## Computed values of maximum atomic spin moment and maximum gap near the Fermi level for point defects in crystals that contain titanium

The table lists the maximum atomic spin moment and maximum gap near the Fermi level of 10 point defects in crystals that contain titanium, as calculated with AM05 in SIESTA. All crystal structures had first been relaxed with PBEsol before the values were calculated.

```json
[
  {"crystal": "ZrHfTiGeO8", "crystal structure": "I-4", "defect": "Nb-doped, cell of 48 atoms", "max. spin moment of an atom (μB)": 0.727, "max. gap near the Fermi level (eV)": 3.0},
  {"crystal": "HfTiO4", "crystal structure": "Pc", "defect": "Ti vacancy, cell of 23 atoms", "max. spin moment of an atom (μB)": 0.827, "max. gap near the Fermi level (eV)": 2.5},
  {"crystal": "BaTiO3", "crystal structure": "Amm2", "defect": "Ti vacancy, cell of 29 atoms", "max. spin moment of an atom (μB)": 0.412, "max. gap near the Fermi level (eV)": 2.5},
  {"crystal": "Ba2SrTi3O9", "crystal structure": "P4mm", "defect": "O vacancy (site 4 of 6), cell of 29 atoms", "max. spin moment of an atom (μB)": 0.010, "max. gap near the Fermi level (eV)": 1.8},
  {"crystal": "BaSrTi2O6", "crystal structure": "R3m", "defect": "Ti vacancy (site 1 of 2), cell of 29 atoms", "max. spin moment of an atom (μB)": 0.603, "max. gap near the Fermi level (eV)": 1.3},
  {"crystal": "TiO2", "crystal structure": "P4_2/mnm", "defect": "V-doped, cell of 24 atoms", "max. spin moment of an atom (μB)": 0.755, "max. gap near the Fermi level (eV)": 1.2},
  {"crystal": "SrTiO3", "crystal structure": "P4/mmm", "defect": "5.56% N, +1% biaxial strain in the (001) plane", "max. spin moment of an atom (μB)": 0.532, "max. gap near the Fermi level (eV)": 1.2},
  {"crystal": "KLaTi2O6", "crystal structure": "P4/mmm", "defect": "16.7% N", "max. spin moment of an atom (μB)": 0.623, "max. gap near the Fermi level (eV)": 1.0},
  {"crystal": "Ti2AlCuO6", "crystal structure": "R3", "defect": "Li interstitial, cell of 41 atoms", "max. spin moment of an atom (μB)": 0.206, "max. gap near the Fermi level (eV)": 0.9},
  {"crystal": "TiPtSn", "crystal structure": "half-Heusler", "defect": "V-doped, cell of 24 atoms", "max. spin moment of an atom (μB)": 1.335, "max. gap near the Fermi level (eV)": 0.5}
]
```

Among the crystals listed, Nb-doped ZrHfTiGeO8 has the largest maximum gap near the Fermi level, at 3.0 eV, and V-doped TiPtSn the smallest, at 0.5 eV. No systematic connection is found between the maximum atomic spin moment and the maximum gap near the Fermi level of the crystals listed.